# Calculated minimum direct gaps of crystals that contain oxygen

Using GPAW at the r2SCAN level, we calculated the minimum direct gaps of 11 crystals that contain oxygen. The table summarizes the results. The mean atomic mass requires no calculation, as the formula determines it.

```json
[
  {"crystal": "La3NbO7", "structure": "Cmcm", "minimum direct gap (eV)": 3.48, "mean atomic mass (u)": 56.51},
  {"crystal": "Sc2Hf2O7", "structure": "Fd-3m", "minimum direct gap (eV)": 2.86, "mean atomic mass (u)": 50.81},
  {"crystal": "TaClO2", "structure": "P4/mmm", "minimum direct gap (eV)": 2.61, "mean atomic mass (u)": 62.10},
  {"crystal": "ZrMnO3", "structure": "R3c", "minimum direct gap (eV)": 2.81, "mean atomic mass (u)": 38.83},
  {"crystal": "Rb3NbO8", "structure": "I-42m", "minimum direct gap (eV)": 3.54, "mean atomic mass (u)": 39.78},
  {"crystal": "LuHfNO2", "structure": "Pmma", "minimum direct gap (eV)": 1.71, "mean atomic mass (u)": 79.89},
  {"crystal": "BSbO4", "structure": "I-4", "minimum direct gap (eV)": 3.79, "mean atomic mass (u)": 32.76},
  {"crystal": "Sr2MgTeO6", "structure": "Fm-3m", "minimum direct gap (eV)": 3.58, "mean atomic mass (u)": 42.31},
  {"crystal": "SiO2", "structure": "I-42d", "minimum direct gap (eV)": 6.60, "mean atomic mass (u)": 20.03},
  {"crystal": "SrHgO2", "structure": "R-3m", "minimum direct gap (eV)": 3.29, "mean atomic mass (u)": 80.05},
  {"crystal": "Si3CO8", "structure": "P3m1", "minimum direct gap (eV)": 5.89, "mean atomic mass (u)": 18.69}
]
```

- A larger minimum direct gap mostly goes with a lower mean atomic mass.
- La3NbO7 departs from this trend: its minimum direct gap of 3.48 eV exceeds the 2.81 eV of ZrMnO3, yet its mean atomic mass of 56.51 u is higher than the 38.83 u of ZrMnO3.
- With 6.60 eV, SiO2 shows the largest minimum direct gap. LuHfNO2 shows the smallest, with 1.71 eV.